The 10 crystals of space group P3m1 below are listed with their formation energy and lattice parameter a, computed by PBE+D3(BJ) in GPAW.

| crystal | formation energy (eV/atom) | a (Å) |
|---|---|---|
| Hf3V2Se8S2 | -1.085 | 3.573 |
| Ti5Te4Se5S | -0.990 | 3.541 |
| Ti3V2Se8S2 | -0.998 | 3.395 |
| TiWTe2Se2 | -0.540 | 3.446 |
| HfNbPtSe6 | -0.810 | 3.633 |
| AlGa2Sb2As | -0.175 | 4.227 |
| HfTiMo2Te4S4 | -0.778 | 3.424 |
| VW3Te4S4 | -0.518 | 3.320 |
| Zr3V2Se8S2 | -1.091 | 3.576 |
| Mo2Te2SeS | -0.522 | 3.342 |

Sorting by lattice parameter a does not bring the values of formation energy into any recognizable order. The lattice parameter a shows no steady trend down the group: Ti3V2Se8S2 3.395 Å, Zr3V2Se8S2 3.576 Å, Hf3V2Se8S2 3.573 Å. Of the crystals listed, AlGa2Sb2As has the largest lattice parameter a (4.227 Å) and VW3Te4S4 the smallest (3.320 Å). The 7 crystals that contain sulfur have a mean lattice parameter a of 3.453 Å, the remaining ones 3.769 Å.